### Table of band gaps for crystals of space group Pm that contain oxygen

The table below lists the band gaps of 11 crystals of space group Pm that contain oxygen, calculated with HSE06 in the unnamed plane-wave code. The structures used here come from an earlier relaxation with r2SCAN, not with the method of the present calculations. The mean atomic mass in the table is not a result of the calculations. It follows directly from the chemical formula.

```
crystal,band gap (eV),mean atomic mass (u)
HfTi2TaO8,0.0,48.6
TaNbBi2O10,1.1,60.8
TaNbAs2O10,1.6,41.7
HfTi2RuO8,1.7,41.9
HfMoO5,1.9,50.6
HfWO5,2.0,63.2
HfTi2VO8,2.9,37.8
TaNbSb2O10,3.0,48.4
TaNbV2O10,3.2,38.3
TaNbP2O10,3.5,35.4
ZrTi3O8,4.6,30.2
```

Of all crystals in the table, ZrTi3O8 has the largest band gap (4.6 eV), and HfTi2TaO8 has the smallest band gap (0.0 eV). On the whole, the band gap falls as the mean atomic mass rises: where the mean atomic mass is higher, the band gap is mostly smaller. HfWO5 and HfTi2TaO8 go against this tendency. The mean atomic mass is 63.2 u for HfWO5 and 48.6 u for HfTi2TaO8, so it is higher for HfWO5, but the band gap of HfWO5 is larger: 2.0 eV compared with 0.0 eV. HfTi2TaO8 and TaNbSb2O10 have nearly the same mean atomic mass (48.6 u and 48.4 u), but their band gap differs clearly: 0.0 eV against 3.0 eV. The 5 crystals that contain hafnium have a mean band gap of 1.7 eV, the others one of 2.8 eV.